Sheets that contain sulfur and their minimum direct gap, ionisation energy and mean nearest-neighbour distance

The table lists the minimum direct gap, ionisation energy and mean nearest-neighbour distance of 8 sheets that contain sulfur. We calculate all values with optB88-vdW in CP2K.

```
crystal,form,minimum direct gap (eV),ionisation energy (eV),mean nearest-neighbour distance (Å)
PtS2,single layer,1.9,6.5,2.411
WS2,"turned 180°, S over W",1.8,5.5,2.427
MoS2,single layer,1.7,6.1,2.432
HfS2,2 layers,2.1,6.7,2.540
ZrHfS4,single layer,1.2,6.7,2.545
InS,"turned 180°, S over In",1.2,6.5,2.564
ZrS2,"parallel, S over S",1.7,6.8,2.577
Sb2S3,3 layers,0.4,6.1,2.766
```

As a rule, the table shows a smaller mean nearest-neighbour distance for crystals whose minimum direct gap is larger. Compared with WS2, HfS2 goes against the trend. It has a larger minimum direct gap, 2.1 eV instead of 1.8 eV, and still its mean nearest-neighbour distance of 2.540 Å is larger than the 2.427 Å of WS2. Of all the crystals here, Sb2S3 shows the largest mean nearest-neighbour distance, at 2.766 Å, while PtS2 shows the smallest mean nearest-neighbour distance, at 2.411 Å.